**Calculated band gap, effective hole mass and effective electron mass for crystals that contain sulfur**

We calculated the band gap, effective hole mass and effective electron mass of 17 crystals that contain sulfur with TASK, using VASP 6.6.1. The results are collected in the table. Structure relaxation had been done in advance, with r2SCAN.

| crystal | band gap (eV) | hole mass (mₑ) | electron mass (mₑ) |
|---|---|---|---|
| AlHgSbS (R3m) | 0.49 | 0.2 | 0.125 |
| Zn3Hg3Se2S4 (P3m1) | 1.27 | 0.4 | 0.144 |
| CuSiBiS (R3m) | 0.73 | 0.2 | 0.209 |
| AlCdSbS (R3m) | 1.42 | 0.3 | 0.221 |
| Zn3HgS4 (P3m1) | 2.05 | 0.6 | 0.241 |
| AlAuS2 (I-42d) | 2.03 | 1.1 | 0.254 |
| CuSiAsS (R3m) | 0.74 | 0.5 | 0.268 |
| Mg2Zn3TeS4 (R3m) | 1.66 | 0.5 | 0.271 |
| Cu4SiGeS6 (P1) | 1.11 | 0.7 | 0.360 |
| Al2Se2S (Imm2) | 3.68 | 1.3 | 0.381 |
| Cu2B2SeS3 (C2) | 2.17 | 0.5 | 0.424 |
| LiAlS2 (I-42d) | 5.15 | 0.9 | 0.431 |
| Sn2Se3S (C2) | 2.50 | 0.7 | 0.496 |
| IrHS2 (R3m) | 2.03 | 0.9 | 0.599 |
| TeSO6 (R-3) | 2.28 | 2.4 | 0.631 |
| HfSnS4 (I-4) | 2.38 | 1.4 | 0.638 |
| BaCaW2S8 (I-4) | 1.90 | 1.5 | 1.170 |

For the 3 crystals that contain mercury, the mean effective hole mass came to 0.4 mₑ, compared with 0.9 mₑ for the others. As a tendency, a larger effective hole mass went with a larger effective electron mass in this table.

The trend did not hold for AlAuS2 and Cu2B2SeS3: AlAuS2 had the larger effective hole mass (1.1 mₑ, against 0.5 mₑ for Cu2B2SeS3), but its effective electron mass, 0.254 mₑ, was smaller than that of Cu2B2SeS3, 0.424 mₑ. Al2Se2S and Sn2Se3S also went against the trend: Al2Se2S had the larger effective hole mass (1.3 mₑ against 0.7 mₑ), yet its effective electron mass was smaller than that of Sn2Se3S (0.381 mₑ against 0.496 mₑ).